Maximum zone-centre phonon frequency without LO shift and density of states near the Fermi level across crystals that contain carbon

What follows are the calculated maximum zone-centre phonon frequency without LO shift and density of states near the Fermi level of 7 crystals that contain carbon. The method was rev-vdW-DF2, and the program was VASP 6.6.1.

```
crystal   structure  max. phonon at Γ, no LO shift (cm⁻¹)  DOS within 0.2 eV of the Fermi level (states/eV per atom)
ZrC       rock salt                                429.69                                                       0.15
SiGe2C        P-6m2                                485.81                                                       0.24
GePbC2         P3m1                                601.53                                                       0.27
PtSiSnC         R3m                                754.15                                                       0.31
TaC       rock salt                                550.07                                                       0.32
Al2TlSbC       P4mm                                635.02                                                       0.42
WC        rock salt                                406.19                                                       0.54
```

The density of states near the Fermi level is highest for WC (0.54 states/eV per atom) and lowest for ZrC (0.15 states/eV per atom). The maximum zone-centre phonon frequency without LO shift and the density of states near the Fermi level do not follow each other in any obvious way.